# Distance to the site's neighbours and change in volume per atom across point defects in crystals that contain magnesium

Here are 10 point defects in crystals that contain magnesium with their distance to the site's neighbours and change in volume per atom. The values come from r2SCAN calculations run in VASP 6.6.1.

```
crystal       crystal structure                      defect  mean distance to neighbours (Å)  change in volume (%)
CsMgF3         cubic perovskite                    12.5% In                           2.3092                 4.037
MgZnW2O8                     P2  Cl-doped, cell of 24 atoms                           2.3437                 5.876
MgCuO2                   P2_1/m  Ag-doped, cell of 32 atoms                           2.3687                 2.259
MgGeAs2                   I-42d  Ga-doped, cell of 32 atoms                           2.4493                 0.094
Mg2Ge              antifluorite  Ga-doped, cell of 24 atoms                           2.7212                −0.540
Mg2Zn2Hg3Te7                 Cm                    14.3% Sb                           2.7525                −0.423
MgTe                   wurtzite  Sb-doped, cell of 36 atoms                           2.8202                 0.250
Mg8SiGe3                  Pm-3m  Sb-doped, cell of 24 atoms                           2.9124                 2.290
Mg2Sc                  P6_3/mmc                      25% Al                           3.0819                −5.267
NaMgSb                   P4/nmm  Cu-doped, cell of 24 atoms                           3.1709                −3.047
```

The change in volume per atom runs from −5.267 % for Mg2Sc with 25% Al up to 5.876 % for Cl-doped MgZnW2O8. There is a rough inverse trend. A larger distance to the site's neighbours usually comes with a smaller change in volume per atom. Compare Sb-doped Mg8SiGe3 and Ga-doped MgGeAs2: Sb-doped Mg8SiGe3 has a distance to the site's neighbours of 2.9124 Å and Ga-doped MgGeAs2 one of 2.4493 Å, so Sb-doped Mg8SiGe3 has the larger distance to the site's neighbours. Its change in volume per atom is larger, though: 2.290 % for Sb-doped Mg8SiGe3, 0.094 % for Ga-doped MgGeAs2. The same thing happens with Sb-doped MgTe and Ga-doped Mg2Ge. With 2.8202 Å, Sb-doped MgTe has the larger distance to the site's neighbours (against 2.7212 Å for Ga-doped Mg2Ge), but its change in volume per atom is larger: 0.250 % against −0.540 %.